# Calculated volume per atom, density and formation energy of crystals that contain mercury

The table below lists the volume per atom, density and formation energy I have calculated so far for 14 crystals that contain mercury, using PBEsol in VASP 6.6.1. The column of mean atomic mass is derived from the formula of each crystal rather than calculated.

```
crystal             volume per atom (Å³)  density (g/cm³)  formation energy (eV/atom)  mean atomic mass (u)
AlHgNO (Pmma)                      15.85              6.7                       −1.11                  64.4
La2Au4HgGe (R-3m)                  21.92             12.7                       −0.59                 167.4
Ca3Cd2Hg (P-3m1)                   26.42              5.7                       −0.45                  90.9
Zn2Hg2SeS3 (P3m1)                  23.07              6.4                       −0.44                  88.4
Hg2Pb6Se5S3 (Pm)                   26.99              8.2                       −0.42                 133.5
Cd2Hg5Se7 (R3m)                    28.80              7.3                       −0.30                 127.2
BeHg3SeS3 (R3m)                    23.30              7.0                       −0.28                  98.2
ZnCd2Hg2Te5 (Imm2)                 33.06              6.7                       −0.28                 132.9
ZnCdHg2Te4 (P-42m)                 32.75              6.9                       −0.26                 136.2
ZnCd2Hg3Te6 (P3m1)                 33.36              6.9                       −0.25                 138.1
Al4NiHg (R-3m)                     17.29              5.9                       −0.24                  61.2
Hg2AsI (P3m1)                      28.92              8.7                       −0.04                 150.8
AlHg3 (I4/mmm)                     21.84             11.9                        0.10                 157.2
CdHg5Sb4 (P-42m)                   30.76              8.7                        0.20                 160.2
```

Broadly, a crystal with a higher density also has a higher mean atomic mass in these results. I note an exception in Cd2Hg5Se7 compared with ZnCdHg2Te4: its density is higher (7.3 g/cm³ versus 6.9 g/cm³), while its mean atomic mass is lower (127.2 u versus 136.2 u). ZnCdHg2Te4 is less dense than Cd2Hg5Se7 even though its atoms are heavier. The reason is that they take up more room: the volume per atom is 32.75 Å³ against 28.80 Å³. Since density is the mean atomic mass divided by the volume per atom, this accounts for the difference. I find the highest density for La2Au4HgGe, at 12.7 g/cm³, and the lowest density for Ca3Cd2Hg, at 5.7 g/cm³.